### Minimum optical phonon frequency and Debye temperature of crystals of space group Cm

We calculate the minimum optical phonon frequency and Debye temperature of 10 crystals of space group Cm. We use MACE-MPA-0 and run the calculations in MACE. The table below shows the results.

```
crystal        min. optical phonon at Γ (cm⁻¹)  elastic Debye temperature (K)
Ta3Nb2N5                                128.52                            566
WSiGe                                   116.25                            517
HfSiN2O                                 114.49                            432
Ta3Nb2P5                                 84.95                            455
Al3Cu4AgPt2                              66.41                            282
Co2NiPt5Si8                              60.63                            386
Al3In2CuO8                               59.00                            501
Ga12BiSb4AsP6                            51.56                            265
Zr3GeSn2                                 51.18                            256
Si4GeSn                                  39.37                            325
```

Si4GeSn shows the lowest minimum optical phonon frequency, 39.37 cm⁻¹. Ta3Nb2N5 shows the highest, 128.52 cm⁻¹. Crystals with a higher Debye temperature mostly have a higher minimum optical phonon frequency as well. HfSiN2O has a Debye temperature of 432 K and a minimum optical phonon frequency of 114.49 cm⁻¹. Al3In2CuO8 has a higher Debye temperature, 501 K. Its minimum optical phonon frequency, 59.00 cm⁻¹, is nonetheless lower. This pair goes against the trend.